## Crystals that contain niobium, calculated longitudinal speed of sound, elastic constant C13, volume per atom and elastic constant C11

Below are longitudinal speed of sound, elastic constant C13, volume per atom and elastic constant C11 of 8 crystals that contain niobium. We calculated them with SevenNet at the SevenNet-0 level.

| crystal | longitudinal speed of sound (km/s) | C13 (GPa) | volume per atom (Å³) | C11 (GPa) |
|---|---|---|---|---|
| NbPt6Mo (P-6m2) | 4.152 | 204 | 15.85 | 304.56 |
| TaNbC (P3m1) | 5.359 | 181 | 14.18 | 338.77 |
| NbC (WC type) | 7.332 | 177 | 11.90 | 367.29 |
| Nb2Co3Mo (R-3m) | 5.706 | 171 | 13.86 | 317.92 |
| TiNbCN (P3m1) | 8.021 | 133 | 10.81 | 435.22 |
| NbFe6Si6 (P6/mmm) | 6.514 | 128 | 11.83 | 287.77 |
| LaNbSi2O8 (I-4m2) | 7.138 | 122 | 12.17 | 285.98 |
| Ba2NbO4 (I4/mmm) | 4.719 | 61 | 16.77 | 146.27 |

The largest volume per atom in the table belongs to Ba2NbO4, at 16.77 Å³. The smallest belongs to TiNbCN, at 10.81 Å³. Where the volume per atom is larger, the longitudinal speed of sound is usually lower. Compare NbC (volume per atom 11.90 Å³, longitudinal speed of sound 7.332 km/s) with NbFe6Si6 (volume per atom 11.83 Å³, longitudinal speed of sound 6.514 km/s). Here the crystal with the larger volume per atom has the higher longitudinal speed of sound.